## Calculated elastic constant C12 and electronic permittivity of crystals that contain rubidium

The table covers 11 crystals that contain rubidium. Each row gives the elastic constant C12 and electronic permittivity as calculated with PBE in the unnamed code.

| crystal | structure | C12 (GPa) | electronic relative permittivity |
|---|---|---|---|
| RbCl | rock salt | 5 | 2.28 |
| RbF | rock salt | 13 | 2.06 |
| Rb2PtBr3Cl3 | R3m | 6 | 3.34 |
| Cs2RbF3 | I4/mmm | 17 | 2.22 |
| Cs2Rb2BrCl3 | P4mm | 15 | 2.72 |
| RbGaF4 | I-4m2 | 14 | 1.95 |
| Rb2ClF | P4/mbm | 5 | 2.31 |
| Cs2RbBr3 | I4/mmm | 11 | 2.49 |
| RbTlSnF6 | P3m1 | 18 | 2.45 |
| Cs2RbCl3 | I4/mmm | 12 | 2.34 |
| CsRbPtBr3Cl3 | R3m | 6 | 3.26 |

I could not find a consistent link between the elastic constant C12 and the electronic permittivity in these data. Split the table into the 6 crystals that contain chlorine and the others: the mean elastic constant C12 is 8 GPa for the first group and 15 GPa for the second.